Calculated density and volume per atom for crystals of three elements

For 12 crystals of three elements, we calculated the density and volume per atom with rVV10 in Quantum ESPRESSO, and the results are gathered in the table below. We should keep in mind that the mean atomic mass comes from the formula alone, not from the calculations.

```
crystal            mean atomic mass (u)  density (g/cm³)  volume per atom (Å³)
H3C4N (P-1)                           8            1.411                  9.57
AlBN2 (Amm2)                         16            2.434                 11.22
MoSi2C3 (P3m1)                       31            4.516                 11.53
AlGa2N3 (P3m1)                       35            4.983                 11.58
Al5BN6 (P-62m)                       19            2.516                 12.64
Ga2InN3 (Fmm2)                       49            5.509                 14.88
Li2CdGe (Heusler)                    50            4.892                 16.88
Pt2SeS3 (P3m1)                       94            7.963                 19.65
BeCdSe2 (P-4m2)                      70            5.004                 23.18
SrZn2As2 (P-3m1)                     74            5.256                 23.27
PtMo3Te8 (Pmm2)                     125            7.699                 27.03
Ga3InTe4 (P3m1)                     104            5.279                 32.81
```

The largest volume per atom in the table belongs to Ga3InTe4 (32.81 Å³). The smallest volume per atom belongs to H3C4N (9.57 Å³). There is a general tendency for the mean atomic mass to be higher in crystals whose volume per atom is larger. An exception appears with Al5BN6 and MoSi2C3. The mean atomic mass of Al5BN6 is lower (19 u, against 31 u for MoSi2C3), even though Al5BN6 has the larger volume per atom (12.64 Å³, against 11.53 Å³). The 5 crystals that contain nitrogen have a mean volume per atom of 11.98 Å³, while the others have a mean of 22.05 Å³.